This data set contains 7 point defects in crystals that contain potassium. For each, SIESTA with PBEsol provides the calculated maximum gap near the Fermi level and maximum atomic spin moment. The calculations start from structures already relaxed with PBE.

| crystal | crystal structure | defect | max. gap near the Fermi level (eV) | max. spin moment of an atom (μB) |
|---|---|---|---|---|
| KCl | rock salt | Cl vacancy, cell of 31 atoms | 4.14 | 0.1 |
| KInBr2 | P-3m1 | Br interstitial, cell of 37 atoms | 2.32 | 0.1 |
| KCrP2S7 | C2 | P-on-S antisite (site 3 of 4), cell of 33 atoms | 0.60 | 2.8 |
| K6Si2O7 | P2_1/c | K vacancy (site 1 of 3), cell of 29 atoms | 3.55 | 0.1 |
| K2GeAs2 | Ibam | Sn-doped, cell of 30 atoms | 0.36 | 0.5 |
| KBe2BO3F2 | R32 | K vacancy, cell of 35 atoms | 6.47 | 0.1 |
| K2PdC2 | P-3m1 | C vacancy, cell of 29 atoms | 0.70 | 1.3 |

The maximum gap near the Fermi level ranges from 0.36 eV for Sn-doped K2GeAs2 to 6.47 eV for the K vacancy in KBe2BO3F2. As a rule, though not without exceptions, the maximum atomic spin moment is smaller where the maximum gap near the Fermi level is larger. The P-on-S antisite in KCrP2S7 and Sn-doped K2GeAs2 run against this tendency: the P-on-S antisite in KCrP2S7 has the larger maximum gap near the Fermi level (0.60 eV against 0.36 eV), yet its maximum atomic spin moment is larger (2.8 μB against 0.5 μB).